### Crystals of space group P2/m: maximum atomic spin moments

The table lists 13 crystals of space group P2/m with their maximum atomic spin moments, calculated with r2SCAN in the unnamed code. Prior to these calculations, all structures had been relaxed with PBEsol. The mean atomic mass is not a calculated result. It follows from the formula.

```json
[
  {"crystal": "Fe3Ag4Pd3Pt2", "mean atomic mass (u)": 109, "max. spin moment of an atom (μB)": 3.42},
  {"crystal": "VCuI2F", "mean atomic mass (u)": 77, "max. spin moment of an atom (μB)": 2.07},
  {"crystal": "La2Fe3Ru3Si4", "mean atomic mass (u)": 72, "max. spin moment of an atom (μB)": 2.05},
  {"crystal": "Cr3MoAs4", "mean atomic mass (u)": 69, "max. spin moment of an atom (μB)": 2.83},
  {"crystal": "NbCrAs2Cl2", "mean atomic mass (u)": 61, "max. spin moment of an atom (μB)": 2.71},
  {"crystal": "Co2Cu", "mean atomic mass (u)": 60, "max. spin moment of an atom (μB)": 1.95},
  {"crystal": "TiTa3O8", "mean atomic mass (u)": 60, "max. spin moment of an atom (μB)": 0.43},
  {"crystal": "VCuBr2F", "mean atomic mass (u)": 59, "max. spin moment of an atom (μB)": 2.07},
  {"crystal": "CsEuGa4H4", "mean atomic mass (u)": 57, "max. spin moment of an atom (μB)": 6.55},
  {"crystal": "MnFe5", "mean atomic mass (u)": 56, "max. spin moment of an atom (μB)": 2.62},
  {"crystal": "AlCo3Ni4", "mean atomic mass (u)": 55, "max. spin moment of an atom (μB)": 1.84},
  {"crystal": "MnNi3O4", "mean atomic mass (u)": 37, "max. spin moment of an atom (μB)": 3.99},
  {"crystal": "LiCrF4", "mean atomic mass (u)": 22, "max. spin moment of an atom (μB)": 2.37}
]
```

No tendency linking the maximum atomic spin moment to the mean atomic mass can be made out from these values. The maximum atomic spin moment of CsEuGa4H4, 6.55 μB, is the largest maximum atomic spin moment in the table. At the other end stands TiTa3O8 with 0.43 μB.